Using VASP with PBE, we calculated the density of states near the Fermi level, change in volume per atom and distance to the site's neighbours of 12 point defects in crystals that contain silicon, and the results are collected in the table.

```
crystal      crystal structure                      defect  DOS within 0.4 eV of the Fermi level (states/eV per atom)  change in volume (%)  mean distance to neighbours (Å)
Ni8Si3Ge                    Pm                    12.5% Au                                                        0.4                  6.83                            2.722
SrAl2Si2                 P-3m1  Ba-doped, cell of 30 atoms                                                        0.2                  1.33                            3.251
TiNiSi2                 P4/mmm  Pd-doped, cell of 32 atoms                                                        0.5                  1.55                            2.713
Ni3PdSi2Ge2                 Pm                      25% Bi                                                        0.4                  6.38                            2.803
Pd2SiGe                 Pmn2_1                      25% Ga                                                        0.3                 -0.51                            2.683
Ti3NiSi4                Pmc2_1                    16.7% Ta                                                        0.5                  0.31                            2.669
HfTaSi                    Fmmm  Sn-doped, cell of 36 atoms                                                        0.5                  0.87                            3.147
TiTaW2Si4                 Pmm2                    6.25% Zn                                                        0.5                  0.07                            2.804
CoNiSi4                   R-3m                    4.17% Al                                                        0.2                  0.47                            2.388
Zr4Pt3RuSi4                 Pm  Sb-doped, cell of 24 atoms                                                        0.5                  2.63                            2.809
TiVSi4                  P2_1/m  Mo-doped, cell of 24 atoms                                                        0.5                  0.98                            2.666
Mo2Si3C5                   R3m  In-doped, cell of 40 atoms                                                        0.3                  2.09                            2.158
```

Ba-doped SrAl2Si2 has the largest distance to the site's neighbours in the table, at 3.251 Å, and In-doped Mo2Si3C5 the smallest, at 2.158 Å. Here, distance to the site's neighbours and density of states near the Fermi level show no consistent connection. Close in distance to the site's neighbours, at 2.683 Å and 2.666 Å, the crystals Pd2SiGe with 25% Ga and Mo-doped TiVSi4 still differ markedly in density of states near the Fermi level, with 0.3 states/eV per atom and 0.5 states/eV per atom.